Crystals of space group I-4: calculated formation energy, lattice parameter a and density

Using the unnamed code with r2SCAN+D3(BJ), the formation energy, lattice parameter a and density were calculated for 14 crystals of space group I-4, and the table below presents them side by side.

<table>
<tr><th>crystal</th><th>formation energy (eV/atom)</th><th>a (Å)</th><th>density (g/cm³)</th></tr>
<tr><td>Hf2SiGeO8</td><td>-3.1456</td><td>4.78</td><td>8.1</td></tr>
<tr><td>CuAu2PS4</td><td>-0.1628</td><td>5.51</td><td>6.7</td></tr>
<tr><td>ZnCu2GeTe4</td><td>-0.1988</td><td>5.98</td><td>6.0</td></tr>
<tr><td>BeCu2GeTe4</td><td>-0.1769</td><td>5.89</td><td>5.9</td></tr>
<tr><td>GaAg2BSe4</td><td>-0.3219</td><td>5.86</td><td>5.9</td></tr>
<tr><td>Ga2CuAgSe4</td><td>-0.5274</td><td>5.75</td><td>5.7</td></tr>
<tr><td>Zr2SiGeO8</td><td>-3.1207</td><td>4.80</td><td>5.6</td></tr>
<tr><td>Zn2GeSnAs4</td><td>-0.2256</td><td>5.74</td><td>5.5</td></tr>
<tr><td>BeCu2GeSe4</td><td>-0.4390</td><td>5.47</td><td>5.5</td></tr>
<tr><td>Zn2SiGeSb4</td><td>-0.0128</td><td>6.06</td><td>5.4</td></tr>
<tr><td>Zn2SiGeAs4</td><td>-0.2419</td><td>5.61</td><td>5.1</td></tr>
<tr><td>Zn2SiGeP4</td><td>-0.3409</td><td>5.39</td><td>3.9</td></tr>
<tr><td>NbAsS4</td><td>-0.4865</td><td>5.42</td><td>3.2</td></tr>
<tr><td>NbPS4</td><td>-0.5010</td><td>5.52</td><td>2.9</td></tr>
</table>

The lattice parameter a ranges from 4.78 Å for Hf2SiGeO8 up to 6.06 Å for Zn2SiGeSb4, so these two crystals mark the smallest and the largest lattice parameter a in the table. Crystals with a higher formation energy tend to have a larger lattice parameter a as well, although this is a tendency rather than a strict rule. Compare CuAu2PS4 with GaAg2BSe4: CuAu2PS4 has the higher formation energy, -0.1628 eV/atom against -0.3219 eV/atom, while its lattice parameter a of 5.51 Å is smaller than the 5.86 Å of GaAg2BSe4.